### Calculated distance to the site's neighbours and maximum gap near the Fermi level of point defects in crystals that contain sulfur

For 8 point defects in crystals that contain sulfur, the table gives the distance to the site's neighbours and maximum gap near the Fermi level as calculated with r2SCAN. The calculations were run in the unnamed code.

| crystal | crystal structure | defect | mean distance to neighbours (Å) | max. gap near the Fermi level (eV) |
|---|---|---|---|---|
| ZnS | P6_3mc | Se-doped, cell of 48 atoms | 2.4183 | 2.64 |
| SiS2 | – | 11.1% Ga, sheet | 2.4187 | 1.59 |
| Cd5HgSe5S | R3 | Mg-doped, cell of 24 atoms | 2.5612 | 0.97 |
| Ca3GeS | Pnma | 25% N | 2.4647 | 0.97 |
| Zr3Hf2S10 | – | 5% As, sheet | 2.7101 | 0.92 |
| CdS | rock salt | Gd-doped, cell of 32 atoms | 2.7647 | 0.74 |
| Cd5HgSeS5 | P31m | 6.67% As | 2.5957 | 0.72 |
| Ag2HgSiS4 | I-42m | Ga-doped, cell of 32 atoms | 2.4892 | 0.31 |

As a general tendency, the maximum gap near the Fermi level and the distance to the site's neighbours move in opposite directions: crystals whose maximum gap near the Fermi level is larger usually have a smaller distance to the site's neighbours. One exception is Zr3Hf2S10 with 5% As compared with Ga-doped Ag2HgSiS4: its maximum gap near the Fermi level is larger, 0.92 eV against 0.31 eV, but its distance to the site's neighbours of 2.7101 Å is larger than the 2.4892 Å of Ga-doped Ag2HgSiS4. The maximum gap near the Fermi level ranges from 0.31 eV for Ga-doped Ag2HgSiS4 to 2.64 eV for Se-doped ZnS.